Listed here are 9 crystals of space group R3 that contain oxygen with their elastic constant C44 and minimum optical phonon frequency. All values were calculated with PET-OMat-S in UPET 0.3.1.

```
crystal	C44 (GPa)	min. optical phonon at Γ (cm⁻¹)
Ni3SO6	66.5	154.2
Co3TeO6	47.2	121.6
Ta3MoO6	126.6	123.1
LaRuBi2O6	27.5	68.0
SrScMnFeO6	72.5	125.8
NaFeAs2O6	20.6	131.7
NaFeBi2O6	49.1	107.5
NaFeSb2O6	31.1	129.7
VZn2BO6	26.1	103.7
```

Of all entries, Ni3SO6 has the highest minimum optical phonon frequency (154.2 cm⁻¹) and LaRuBi2O6 the lowest (68.0 cm⁻¹). Sorting the entries by minimum optical phonon frequency gives no recognizable pattern in the elastic constant C44. Although the minimum optical phonon frequency of Co3TeO6 (121.6 cm⁻¹) is close to that of Ta3MoO6 (123.1 cm⁻¹), their elastic constant C44 differs clearly, at 47.2 GPa and 126.6 GPa.